Here are 12 films that contain fluorine. The band gap, electron affinity and ionisation energy in each row come from LAK calculations run in VASP. Before these calculations, the structures had been relaxed with PBEsol.

```
crystal,crystal structure,film,band gap (eV),electron affinity (eV),ionisation energy (eV)
BaIF(100),P4/nmm,13.8 Å,4.31,1.111,5.419
CsHClF(010),Ima2,3.4 Å,5.75,1.202,6.948
PbF2(010),Pnma,5.8 Å,4.87,1.519,6.387
RbSrCO3F(11-20),–,"8 Å, O at the surface",4.05,1.604,5.653
Li4NF(001),I4_1/a,9.8 Å,0.94,1.631,2.570
Li2ZrF6(10-10),P-31m,12.9 Å,7.49,1.865,9.355
Rb3Sr3C3S2O7F3(11-20),–,"8 Å, S at the surface",3.48,2.084,5.568
Rb3Sr3Se2C3O7F3(11-20),–,"8 Å, Se at the surface",3.05,2.219,5.268
SnF2(001),P4_12_12,10.2 Å,3.15,2.474,5.622
MgZnNF(11-20),P-6m2,7.0 Å,1.70,3.037,4.734
NaAsBrF5(001),–,"8 Å, Br at the surface",3.74,4.096,7.837
Ge4F(0001),–,"13 Å, H-capped, F at the surface",0.73,6.652,7.387
```

- Crystals with a larger band gap mostly have a smaller electron affinity.
- NaAsBrF5(001) and Li4NF(001) go against this. NaAsBrF5(001) has the larger band gap, 3.74 eV to 0.94 eV, while its electron affinity of 4.096 eV is larger than the 1.631 eV of Li4NF(001).
- The band gap ranges from 0.73 eV for Ge4F(0001) up to 7.49 eV for Li2ZrF6(10-10).